Here we have 10 crystals that contain selenium, and the table gives their minimum direct gaps as we calculate them with LDA in VASP 6.6.1. The mean atomic mass in the table doesn't come from the calculations. We get it straight from the formula.

| crystal | structure | minimum direct gap (eV) | mean atomic mass (u) |
|---|---|---|---|
| K5SeCl3 | P-62m | 0.6 | 42 |
| Zn3SeS2 | Imm2 | 1.8 | 57 |
| Cd6SeS5 | P3m1 | 0.6 | 76 |
| SnSeS | P-3m1 | 1.1 | 77 |
| Zr3TiSe8 | Pmm2 | 0.2 | 79 |
| GaIn3Se3S | P3m1 | 0.4 | 85 |
| Sc5SbTe5Se4 | Cm | 0.3 | 87 |
| PdPtSe2S2 | P2_1/c | 0.6 | 87 |
| Cd6Te3SeS2 | Cm | 0.4 | 100 |
| TlBiTeSe | R3m | 0.2 | 155 |

We get a mean minimum direct gap of 0.8 eV for the 6 crystals that contain sulfur and 0.3 eV for all the others. The table shows a clear tendency. Crystals whose mean atomic mass is higher mostly have a minimum direct gap that is smaller. One exception shows up with Cd6Te3SeS2 and Zr3TiSe8: Cd6Te3SeS2 has the higher mean atomic mass (100 u against 79 u), and still its minimum direct gap is larger, 0.4 eV against 0.2 eV. Another pair that doesn't fit is SnSeS and K5SeCl3. If you put their numbers side by side, the mean atomic mass is 77 u for SnSeS and 42 u for K5SeCl3, so SnSeS has the higher mean atomic mass. The minimum direct gap, though, is 1.1 eV for SnSeS and 0.6 eV for K5SeCl3, which makes it larger for SnSeS.

Keep in mind that calculations like these cannot show whether every one of these crystals can be made. Some exist only on paper.